We consider here 9 crystals of space group P6_3mc, whose volume per atom, density of states near the Fermi level and density were computed with PBEsol in VASP and are listed in the table that follows.

```
crystal  volume per atom (Å³)  DOS within 0.2 eV of the Fermi level (states/eV per atom)  density (g/cm³)
NbSiC2                   12.2                                                       0.42              4.9
LiFeSe2                  16.2                                                       0.92              5.6
TiSn                     23.3                                                       1.03              5.9
GeSn2C                   21.8                                                       0.22              6.1
BeAgSb                   19.2                                                       0.10              6.9
MoC                      11.7                                                       0.42              7.7
BaReO3                   15.3                                                       0.47              8.1
TaCrAlC                  12.6                                                       0.55              9.0
TaSn                     23.6                                                       0.98             10.5
```

As far as these crystals are concerned, the density of states near the Fermi level and the density seem to vary independently. At 10.5 g/cm³, the density of TaSn is the highest in the table, whereas that of NbSiC2, at 4.9 g/cm³, is the lowest.